CP2K calculations with PBE supplied the minimum direct gap and effective electron mass of the 7 crystals of space group P-3m1 tabulated below. Relaxed structures served as input, obtained beforehand with PBEsol. Unlike the other columns, the mean atomic mass requires no calculation beyond the formula.

\begin{tabular}{lrrr}
\hline
crystal & minimum direct gap (eV) & mean atomic mass (u) & electron mass (mₑ) \\
\hline
La2O3 & 3.954 & 65 & 0.94 \\
LuGa2InO6 & 1.849 & 53 & 0.27 \\
Ce2TiO6 & 1.295 & 47 & 3.70 \\
K2PdC2 & 1.361 & 42 & 0.36 \\
BaSnP2O8 & 3.698 & 37 & 0.59 \\
Na3LiS4 & 1.306 & 26 & 0.60 \\
TiSiO4 & 3.299 & 23 & 1.22 \\
\hline
\end{tabular}

Sorting the table by minimum direct gap does not bring the mean atomic masses into any clear order. In this set the minimum direct gap is largest for La2O3 (3.954 eV) and smallest for Ce2TiO6 (1.295 eV). Close in minimum direct gap at 1.295 eV and 1.306 eV, Ce2TiO6 and Na3LiS4 stand well apart in mean atomic mass, at 47 u and 26 u.